Crystals that contain iodine and their band gap and volume per atom

For 11 crystals that contain iodine, we calculated the band gap and volume per atom with PBEsol as implemented in ABINIT.

```
crystal                    band gap (eV)  volume per atom (Å³)
NaPbI3 (cubic perovskite)          1.121                47.821
K2CuBiI6 (Fm-3m)                   0.177                39.306
Cs2SiI3Cl3 (R3m)                   1.050                36.704
TlI (CsCl type)                    1.353                35.381
CuAuIBr (Pmm2)                     0.000                27.309
AgI (rock salt)                    0.377                26.956
Ba2IClF2 (P4mm)                    4.367                26.465
Li2ICl (P4/mmm)                    4.417                21.605
K3Mo2IO7 (P6_3/mmc)                2.814                19.429
KIO3 (P2_1/m)                      2.860                18.937
K2IClO6 (Pm)                       3.570                18.342
```

The band gap mostly decreases as the volume per atom increases, so a larger volume per atom usually means a smaller band gap. A departure from this pattern appears for NaPbI3 and CuAuIBr. The volume per atom is larger for NaPbI3 (47.821 Å³) than for CuAuIBr (27.309 Å³), yet the band gap is larger for NaPbI3 (1.121 eV) than for CuAuIBr (0.000 eV). The volume per atom is almost equal for AgI (26.956 Å³) and Ba2IClF2 (26.465 Å³), whereas the band gap is 0.377 eV and 4.367 eV, respectively.